The table lists the maximum gap near the Fermi level, change in volume per atom and distance to the site's neighbours of 11 sulfur-doped crystals, calculated with LDA in GPAW.

```
crystal    crystal structure                     defect  max. gap near the Fermi level (eV)  change in volume (%)  mean distance to neighbours (Å)
Ga3As2P                 Imm2  S-doped, cell of 30 atoms                                0.68                   1.2                           2.4424
Si5GeN8                   Pm  S-doped, cell of 42 atoms                                3.58                   3.3                           2.1017
Si3N4                  I-43d  S-doped, cell of 28 atoms                                2.87                   4.3                           2.1084
AlGa2AsP2               P3m1  S-doped, cell of 24 atoms                                0.89                   0.5                           2.4381
AlBAs2                   R3m  S-doped, cell of 28 atoms                                0.43                  -1.9                           1.9857
Li6VBr8                Fm-3m  S-doped, cell of 30 atoms                                1.11                  -0.4                           2.3658
Ga4As3P                P-43m  S-doped, cell of 32 atoms                                0.56                   1.0                           2.4547
CsKHI                   P4mm  S-doped, cell of 32 atoms                                2.88                  -3.3                           3.1183
BP               zinc blende  S-doped, cell of 54 atoms                                1.09                  -0.2                           1.9570
Ga2TeSe               P6_3mc  S-doped, cell of 32 atoms                                0.39                  -0.7                           2.3981
Al5AsP4                  R3m  S-doped, cell of 40 atoms                                1.32                  -1.0                           2.4104
```

Across this table, maximum gap near the Fermi level and change in volume per atom vary without a clear connection. With almost equal maximum gap near the Fermi level, 2.87 eV for S-doped Si3N4 and 2.88 eV for S-doped CsKHI, the two still differ clearly in change in volume per atom, 4.3 % against -3.3 %.